## Calculated density of states near the Fermi level, mean nearest-neighbour distance and density of crystals that contain aluminium

Calculated values (r2SCAN, the unnamed code) of the density of states near the Fermi level, mean nearest-neighbour distance and density are listed for 15 crystals that contain aluminium.

```
crystal       structure  DOS within 0.2 eV of the Fermi level (states/eV per atom)  mean nearest-neighbour distance (Å)  density (g/cm³)
Hf2Al            I4/mcm                                                       0.90                                 2.81           10.503
Al2Cu3Ag3          R-3m                                                       0.26                                 2.59            8.200
Al3Ag5             Cmmm                                                       0.21                                 2.74            7.894
Al2Au      antifluorite                                                       0.29                                 2.60            7.674
AlGaNi2          P4/mmm                                                       0.42                                 2.48            7.518
TiAlCoRh           P4mm                                                       0.60                                 2.54            7.495
Mn2Al            I4/mmm                                                       0.92                                 2.40            6.709
AlAgSi           P4/nmm                                                       0.22                                 2.51            5.136
AlGa3PN3           P3m1                                                       0.04                                 1.98            4.919
TiAl2Cu            P3m1                                                       0.72                                 2.67            4.579
MgTi6AlC2        P4/mmm                                                       0.55                                 2.27            4.048
TiAl             P4/nmm                                                       0.86                                 2.76            3.815
TiAl5Co          P4/mmm                                                       0.35                                 2.51            3.806
TiAl2              Cmmm                                                       0.40                                 2.72            3.587
TiAl3              Cmmm                                                       0.49                                 2.73            3.349
```

Of all entries, Hf2Al has the largest mean nearest-neighbour distance and AlGa3PN3 the smallest: 2.81 Å and 1.98 Å. The density of states near the Fermi level does not follow the mean nearest-neighbour distance in any clear way. The mean nearest-neighbour distance of TiAl, 2.76 Å, is close to that of TiAl3, 2.73 Å. Their densities of states near the Fermi level, 0.86 states/eV per atom and 0.49 states/eV per atom, are not.